## A look at formation energy and band gap in crystals that contain strontium

For 16 crystals that contain strontium, the formation energy and band gap listed here come from calculations with r2SCAN, carried out in the unnamed code. The mean atomic mass shown alongside follows from the formula alone and is not a calculated result.

```
crystal	mean atomic mass (u)	formation energy (eV/atom)	band gap (eV)
SrGa2Ir3 (P6/mmm)	133.95	-0.547	0.00
Sr2HgPt (R3m)	142.73	-0.588	0.00
Ba3SrH6Se12N2 (P-6)	61.72	-0.591	0.32
Sr3MgO (Pm-3m)	60.63	-1.153	0.00
SrIr2PbO6 (Pmn2_1)	77.53	-1.352	0.00
Sr6GaBiO2 (P4/mmm)	83.64	-1.593	0.00
BaSrGe2O6 (Fm-3m)	46.62	-2.360	0.38
BaSrNb6O12 (R3m)	48.72	-2.407	0.00
Sr3Ca3Nb2O8 (Fmmm)	43.56	-2.479	0.00
Sr2CdWO6 (I4/m)	56.75	-2.619	3.57
Sr3ZrSn2O9 (P-3m1)	49.03	-2.834	3.93
Sr2TiSnO6 (Fm-3m)	43.78	-2.955	3.58
BaSr2V3O9 (P-3m1)	40.63	-2.992	0.00
Sr2ZrSnO6 (P4/mmm)	48.12	-3.006	3.42
Sr2NbAlO6 (P4/mmm)	39.11	-3.237	0.86
BaSrZrHfO6 (P4/nmm)	59.07	-3.600	3.95
```

As a rule, crystals with a higher mean atomic mass here also have a higher formation energy, though the pattern is not without exceptions. Not every crystal follows suit. Although BaSrZrHfO6 exceeds Sr3Ca3Nb2O8 in mean atomic mass, with 59.07 u against 43.56 u, its formation energy of -3.600 eV/atom is lower than that of Sr3Ca3Nb2O8, which is -2.479 eV/atom. Taken as a group, the 13 crystals that contain oxygen reach an average formation energy of -2.507 eV/atom, whereas the rest average -0.575 eV/atom.